# Crystals of space group P-6: transverse speed of sound, Young's modulus and density

Here are 14 crystals of space group P-6, each with its transverse speed of sound, Young's modulus and density. The numbers come from calculations with PBEsol, run in the unnamed code.

| crystal | transverse speed of sound (km/s) | Young's modulus (GPa) | density (g/cm³) |
|---|---|---|---|
| Pt6SiGe2 | 1.55 | 112.65 | 16.6 |
| Ta2MoN3 | 3.35 | 367.49 | 12.5 |
| Ta2WN3 | 3.11 | 373.57 | 14.7 |
| Ca6Ag6SbAsP4 | 2.78 | 107.11 | 5.5 |
| Ba3Na3Bi2P | 1.92 | 47.59 | 5.2 |
| Ca3Ag3As2P | 2.77 | 110.10 | 5.7 |
| Zr5TiO6 | 4.24 | 309.63 | 6.8 |
| TaNbN2 | 4.10 | 470.27 | 11.1 |
| Fe6SiGeB | 3.53 | 250.89 | 7.7 |
| Zr3Si3N8 | 2.70 | 83.43 | 4.1 |
| Ta2NbN3 | 3.93 | 473.14 | 12.2 |
| TaWMoP3 | 3.69 | 356.25 | 10.5 |
| TaVMoP3 | 4.06 | 334.45 | 8.2 |
| HfTaVN3 | 3.67 | 395.64 | 11.6 |

Of all the crystals here, Ta2NbN3 has the highest Young's modulus, at 473.14 GPa. Ba3Na3Bi2P has the lowest, at 47.59 GPa. Crystals with a higher density tend to have a higher Young's modulus as well. Pt6SiGe2 and TaNbN2 break the pattern. The density of Pt6SiGe2, 16.6 g/cm³, is higher than the 11.1 g/cm³ of TaNbN2. Even so, its Young's modulus is lower: 112.65 GPa against 470.27 GPa.